The table below lists 6 crystals of space group P-6m2 that contain bismuth with their net spin moment per atom, density and density of states near the Fermi level, all calculated with PBE in GPAW 26.7.0.

```
crystal     net moment per atom (μB)  density (g/cm³)  DOS within 0.2 eV of the Fermi level (states/eV per atom)
Cr3Co3Bi2                       0.35           10.223                                                      1.072
Mn3Cr3Bi2                       0.80            9.783                                                      0.874
Cr3Fe3Bi2                       0.93            9.627                                                      0.964
Mn3GaFe3Bi                      1.45            9.341                                                      0.857
Fe2BiP                          0.53            9.279                                                      1.230
Mn2BiSb                         1.68            8.437                                                      0.533
```

Cr3Co3Bi2 has the highest density in the table at 10.223 g/cm³, and Mn2BiSb the lowest density at 8.437 g/cm³. There is a tendency for the density to be lower where the net spin moment per atom is larger. An exception to this is Cr3Fe3Bi2 compared with Fe2BiP. Its net spin moment per atom is larger (0.93 μB against 0.53 μB), and still its density (9.627 g/cm³) is higher than that of Fe2BiP (9.279 g/cm³). Averaged over the 3 entries that contain chromium, the density is 9.878 g/cm³. The remaining crystals average 9.019 g/cm³.